The values in the following table, the formation energy and volume per atom of 14 crystals that contain molybdenum, were obtained from PBEsol calculations in Quantum ESPRESSO.

```
crystal              formation energy (eV/atom)  volume per atom (Å³)
MoSbN (P4/nmm)                           0.3971                 16.61
NiMo5 (P-6m2)                            0.3437                 14.72
Ti3Cu5Mo2 (P3m1)                         0.1623                 13.74
VMoSe5 (I4mm)                            0.0025                 34.77
WMo4 (Fmmm)                              0.0015                 15.44
WMo2N (P6_3/mmc)                        -0.0834                 12.94
GaMo3 (Pm-3n)                           -0.1957                 14.78
MoSiGe (P4mm)                           -0.4067                 14.05
WMoSi3Ge (Cm)                           -0.4133                 13.68
Ta3MoC4 (Pm-3m)                         -0.4895                 10.74
Ti3Al2Mo3C4 (P-3m1)                     -0.5872                 12.06
TiTa2Nb2MoN6 (P-6)                      -1.2965                 10.89
MoO2 (I4_1/amd)                         -1.7089                 12.67
W3MoO12 (P4)                            -2.1513                 13.47
```

The volume per atom ranges from 10.74 Å³ for Ta3MoC4 up to 34.77 Å³ for VMoSe5. On the whole, the volume per atom is larger where the formation energy is higher, although the rule is not strict. Ta3MoC4 and W3MoO12 provide a counterexample. The formation energy of Ta3MoC4 is higher (-0.4895 eV/atom against -2.1513 eV/atom), but the volume per atom of Ta3MoC4 is smaller (10.74 Å³ against 13.47 Å³).